# A table of films with (110) faces and their work function and density of states near the Fermi level

This table covers 9 films with (110) faces. Its columns show the work function and density of states near the Fermi level. Each value is the result of a calculation with PBE, done in CP2K. Before these calculations, the structures had been relaxed with PBEsol.

```
crystal,crystal structure,film,work function (eV),DOS within 0.2 eV of the Fermi level (states/eV per atom)
Ti(110),fcc,4.3 Å,3.13,1.4
Ti2N(110),I4_1/amd,4.4 Å,3.15,1.2
YVRu2(110),P4/mmm,8.7 Å,3.67,0.9
Ni2Mo(110),Immm,6.3 Å,4.94,0.9
HfCd(110),–,"9 Å, Cd at the surface",3.70,0.8
NbO(110),Pm-3m,7.9 Å,3.28,0.7
Li(110),bcc,12.1 Å,3.20,0.5
Au(110),fcc,8.7 Å,5.03,0.3
AlIr(110),CsCl type,16.9 Å,5.14,0.2
```

Ti(110) has the highest density of states near the Fermi level in the table, at 1.4 states/eV per atom. AlIr(110) has the lowest, at 0.2 states/eV per atom. The density of states near the Fermi level and the work function tend to move in opposite directions. Where the density of states near the Fermi level is higher, the work function is usually smaller. Not every crystal fits. Ni2Mo(110) has a higher density of states near the Fermi level than Li(110), 0.9 states/eV per atom against 0.5 states/eV per atom. Yet its work function is larger, 4.94 eV against 3.20 eV.